**Calculated effective electron masses of crystals of three elements**

The following table gives the effective electron masses of 11 crystals of three elements, as calculated in GPAW with RPBE. Before these calculations, the structures were relaxed with r2SCAN. Unlike the other columns, the mean atomic mass comes from the formula alone, not from the calculations.

| crystal | structure | mean atomic mass (u) | electron mass (mₑ) |
|---|---|---|---|
| MgPbSe2 | P6_3mc | 97.4 | 0.84 |
| YAlO3 | Cm | 32.8 | 0.76 |
| SnSiO4 | I-4 | 35.1 | 0.62 |
| SrTiO3 | cubic perovskite | 36.7 | 0.58 |
| LuVS4 | I4_1/amd | 59.0 | 0.57 |
| SiGeO4 | I-4 | 27.5 | 0.56 |
| In2Pb2O5 | Ima2 | 80.4 | 0.43 |
| B2PN | P3m1 | 16.7 | 0.42 |
| Al3Sb2As | Cm | 66.6 | 0.11 |
| AlIn5P6 | Cm | 65.6 | 0.09 |
| MgHgSe2 | P6_3mc | 95.7 | 0.06 |

Knowing the effective electron mass of a crystal in this table says little about its mean atomic mass. At the upper end of the effective electron mass values is MgPbSe2, with 0.84 mₑ. At the lower end is MgHgSe2, with 0.06 mₑ.